# Calculated density of states near the Fermi level, net spin moment per atom and degree of spin polarisation near the Fermi level of crystals that contain bismuth

This table gives calculated density of states near the Fermi level, net spin moment per atom and degree of spin polarisation near the Fermi level for 12 crystals that contain bismuth. The method is r2SCAN, and the program is VASP. Before these calculations, all structures were relaxed with a different method, PBE. The column of mean atomic masses is derived from the formulas rather than computed.

| crystal | structure | DOS within 0.2 eV of the Fermi level (states/eV per atom) | net moment per atom (μB) | degree of spin polarisation (%) | mean atomic mass (u) |
|---|---|---|---|---|---|
| Sc2RuBiO6 | R3 | 0.457 | 0.10 | 100 | 50 |
| Fe2RuBiO6 | R3 | 0.491 | 0.10 | 99 | 52 |
| ScMnBi2O6 | R3 | 0.394 | 0.40 | 100 | 61 |
| MnFeBi2O6 | R3 | 0.358 | 0.10 | 100 | 62 |
| La2TiBiO6 | P4/mmm | 0.704 | 0.07 | 55 | 63 |
| AlRuBi2O6 | Pmm2 | 0.200 | 0.11 | 91 | 64 |
| ScRuBi2O6 | R3 | 0.399 | 0.10 | 100 | 66 |
| FeIrBi2O6 | P4mm | 0.289 | 0.51 | 75 | 76 |
| FeMoBiP | Pm | 0.778 | 0.52 | 11 | 98 |
| MnSnBi | Fmmm | 0.573 | 1.15 | 31 | 128 |
| MnNiBi2 | P-3m1 | 0.517 | 1.11 | 29 | 133 |
| DyPtBi | half-Heusler | 2.545 | 1.63 | 94 | 189 |

The mean atomic mass hardly separates MnFeBi2O6 from La2TiBiO6 (62 u against 63 u). Their degrees of spin polarisation near the Fermi level, 100 % and 55 %, differ clearly. As a rule, though not without exceptions, a higher mean atomic mass goes with a lower degree of spin polarisation near the Fermi level in this table. Compare DyPtBi with La2TiBiO6: a higher mean atomic mass for DyPtBi (189 u against 63 u) comes with a higher degree of spin polarisation near the Fermi level (94 % against 55 %).